The table below holds the maximum zone-centre phonon frequency without LO shift and birefringence of 12 crystals of three elements, obtained from r2SCAN calculations performed in the unnamed code.

```json
[
  {"crystal": "BaTiO3 (R3m)", "max. phonon at Γ, no LO shift (cm⁻¹)": 540.9, "birefringence, extraordinary less ordinary index": -0.11},
  {"crystal": "LuVO4 (I4_1/amd)", "max. phonon at Γ, no LO shift (cm⁻¹)": 922.4, "birefringence, extraordinary less ordinary index": 0.18},
  {"crystal": "Si5GeN8 (I-4)", "max. phonon at Γ, no LO shift (cm⁻¹)": 955.9, "birefringence, extraordinary less ordinary index": 0.00},
  {"crystal": "HfCdO3 (R-3)", "max. phonon at Γ, no LO shift (cm⁻¹)": 654.7, "birefringence, extraordinary less ordinary index": -0.08},
  {"crystal": "PbTiO3 (cubic perovskite)", "max. phonon at Γ, no LO shift (cm⁻¹)": 482.8, "birefringence, extraordinary less ordinary index": 0.00},
  {"crystal": "AlAgS2 (P3m1)", "max. phonon at Γ, no LO shift (cm⁻¹)": 444.7, "birefringence, extraordinary less ordinary index": 0.19},
  {"crystal": "MgBe2N2 (P-3m1)", "max. phonon at Γ, no LO shift (cm⁻¹)": 812.7, "birefringence, extraordinary less ordinary index": 0.06},
  {"crystal": "NaNbO3 (R-3)", "max. phonon at Γ, no LO shift (cm⁻¹)": 794.8, "birefringence, extraordinary less ordinary index": -0.38},
  {"crystal": "PbSb2O6 (P-31m)", "max. phonon at Γ, no LO shift (cm⁻¹)": 658.7, "birefringence, extraordinary less ordinary index": -0.05},
  {"crystal": "Ba3Ta2O8 (R-3m)", "max. phonon at Γ, no LO shift (cm⁻¹)": 879.2, "birefringence, extraordinary less ordinary index": 0.03},
  {"crystal": "CsCaF3 (cubic perovskite)", "max. phonon at Γ, no LO shift (cm⁻¹)": 369.6, "birefringence, extraordinary less ordinary index": 0.00},
  {"crystal": "YAlO3 (R-3c)", "max. phonon at Γ, no LO shift (cm⁻¹)": 779.9, "birefringence, extraordinary less ordinary index": -0.05}
]
```

Knowing the birefringence of a crystal in this table says little about its maximum zone-centre phonon frequency without LO shift. Si5GeN8 has the highest maximum zone-centre phonon frequency without LO shift in the table at 955.9 cm⁻¹, while CsCaF3 has the lowest at 369.6 cm⁻¹.